# Crystals of space group P-6m2: formation energy, elastic constant C13 and elastic constant C44

Below you'll find 9 crystals of space group P-6m2 with their formation energy, elastic constant C13 and elastic constant C44. These are calculated values. The method was MACE-MPA-0, run in MACE.

<table>
<tr><th>crystal</th><th>formation energy (eV/atom)</th><th>C13 (GPa)</th><th>C44 (GPa)</th></tr>
<tr><td>Ca3TiAs2C</td><td>-0.3574</td><td>34.3</td><td>6.77</td></tr>
<tr><td>Ni4PtGe</td><td>-0.1016</td><td>104.9</td><td>16.18</td></tr>
<tr><td>LiCo6Bi4</td><td>0.3699</td><td>65.6</td><td>20.94</td></tr>
<tr><td>Cu2SnBi</td><td>0.0494</td><td>44.7</td><td>27.99</td></tr>
<tr><td>PdPtRu2Si2</td><td>-0.3152</td><td>190.8</td><td>79.85</td></tr>
<tr><td>Lu2GaInO6</td><td>-2.8370</td><td>118.3</td><td>84.61</td></tr>
<tr><td>NiPtIr6</td><td>0.1114</td><td>223.1</td><td>86.72</td></tr>
<tr><td>HfTaNb2C4</td><td>-0.5021</td><td>140.5</td><td>108.65</td></tr>
<tr><td>Mo2AsP</td><td>-0.4481</td><td>159.5</td><td>142.34</td></tr>
</table>

- The highest elastic constant C13 belongs to NiPtIr6, with 223.1 GPa. The lowest belongs to Ca3TiAs2C, with 34.3 GPa.
- Crystals with a higher elastic constant C13 mostly have a higher elastic constant C44 as well. It is a tendency, not a strict rule.
- Against this, Ni4PtGe has a higher elastic constant C13 than Cu2SnBi (104.9 GPa against 44.7 GPa). Its elastic constant C44, 16.18 GPa, is lower than that of Cu2SnBi, 27.99 GPa.
- 3 crystals in the table contain platinum. Their mean elastic constant C13 is 172.9 GPa, against 93.8 GPa for the others.